### Computed maximum shift of a host atom and defect formation energy of germanium vacancies

PET-MAD-S 1.6 calculations in UPET supplied the maximum shift of a host atom and defect formation energy of the 17 germanium vacancies in the following table.

| crystal | crystal structure | defect | max. shift of a host atom (Å) | defect formation energy (eV) |
|---|---|---|---|---|
| BaSrGe2O6 | P4/mmm | Ge vacancy, cell of 39 atoms | 0.31 | 8.903 |
| Si2GeSn | P-4m2 | Ge vacancy, cell of 31 atoms | 0.40 | 3.449 |
| Si5Ge2 | R3m | Ge vacancy (site 2 of 4), cell of 41 atoms | 2.24 | 3.222 |
| LaTiGe2 | Cmcm | Ge vacancy (5-fold site), cell of 31 atoms | 0.06 | 3.018 |
| SiGe2 | C2/m | Ge vacancy (site 2 of 4), cell of 23 atoms | 0.37 | 3.000 |
| Si6GeSn | P-42m | Ge vacancy, cell of 31 atoms | 0.53 | 2.939 |
| V3Ge | Pm-3n | Ge vacancy, cell of 31 atoms | 0.04 | 2.919 |
| SiGe11 | Cm | Ge vacancy (site 11 of 11), cell of 23 atoms | 0.33 | 2.599 |
| Si5Ge7Sn2 | Imm2 | Ge vacancy (site 2 of 4), cell of 27 atoms | 1.83 | 2.250 |
| Nb2Mo2Si5Ge3 | Amm2 | Ge vacancy (site 3 of 3), cell of 35 atoms | 0.13 | 2.102 |
| Ti2SiGe | Pmmm | Ge vacancy, cell of 31 atoms | 0.10 | 1.680 |
| GeSn3 | P-4m2 | Ge vacancy, −1.6% biaxial strain in the (001) plane, cell of 31 atoms | 0.47 | 1.592 |
| WSiGe | Amm2 | Ge vacancy (next to 2 Ge, 3 Si and 5 W), cell of 23 atoms | 0.26 | 1.164 |
| Si3Ge4Sn | P3m1 | Ge vacancy (next to 1 Ge and 3 Sn), cell of 31 atoms | 0.42 | 1.021 |
| WGe2 | I4/mmm | Ge vacancy, cell of 47 atoms | 0.48 | 0.895 |
| Ge | Pm-3m | Ge vacancy, cell of 31 atoms | 0.15 | 0.582 |
| GeSn2Te2Se | P3m1 | Ge vacancy, cell of 23 atoms | 0.36 | 0.048 |

No crystal in the table exceeds the Ge vacancy in BaSrGe2O6 in defect formation energy (8.903 eV), and none falls below the Ge vacancy in GeSn2Te2Se (0.048 eV). Ordering the crystals by maximum shift of a host atom does not bring the defect formation energy into any recognisable order. All defects are taken as neutral, with energies given for exchange of atoms with the pure elements.